Calculated density and shear modulus for crystals of space group P-4m2

Calculated values of density and shear modulus are given for 9 crystals of space group P-4m2. The calculations used rev-vdW-DF2 in CP2K 2026.2. Unlike the other columns, the mean atomic mass comes from the formula alone.

```
crystal	density (g/cm³)	shear modulus (GPa)	mean atomic mass (u)
Hg2SeS	7.40	11	128.05
GaInN2	6.37	69	53.14
SnC3	6.11	101	38.69
GeC3	5.16	227	27.17
Cd2SeS	5.03	14	83.96
Zn2SeS	4.63	29	60.45
GaAlN2	4.63	109	31.18
Si2GeSn	4.10	44	61.88
SiC3	3.30	266	16.03
```

On the whole, the shear modulus falls as the mean atomic mass rises. Si2GeSn and Zn2SeS run against this: Si2GeSn has the higher mean atomic mass (61.88 u against 60.45 u), yet its shear modulus is higher, 44 GPa against 29 GPa.